Computed mean nearest-neighbour distance and density of states near the Fermi level for crystals of two elements

Calculations with r2SCAN-L, run in VASP 6.6.1, supply the mean nearest-neighbour distance and density of states near the Fermi level of the 11 crystals of two elements in the table. The mean atomic mass in the table follows from the formula and not from the calculations.

```
crystal,mean nearest-neighbour distance (Å),DOS within 0.2 eV of the Fermi level (states/eV per atom),mean atomic mass (u)
Pt3Rh (Cu3Au type),2.7851,1.9,172
TiPt (R-3m),2.7586,1.3,121
NbRu (Cmmm),2.7189,1.1,97
RuSi (Pnma),2.4456,0.7,65
NiCu3 (I4/mmm),2.5179,0.5,62
AuBi (NiAs type),2.9241,0.4,203
Cu2Sn3 (P-3m1),2.7057,0.4,97
PtSi2 (Pnnm),2.3898,0.3,84
CoSi2 (fluorite),2.3073,0.3,38
In2Ir (P4/mmm),2.8145,0.3,141
PtSi (Pnma),2.4282,0.2,112
```

The table shows a tendency for the mean atomic mass to increase along with the mean nearest-neighbour distance. One exception involves NiCu3 and PtSi2. Although NiCu3 has the larger mean nearest-neighbour distance, with 2.5179 Å against 2.3898 Å, its mean atomic mass of 62 u is lower than that of PtSi2, 84 u. At the top of the range in mean nearest-neighbour distance stands AuBi with 2.9241 Å. At the bottom stands CoSi2 with 2.3073 Å.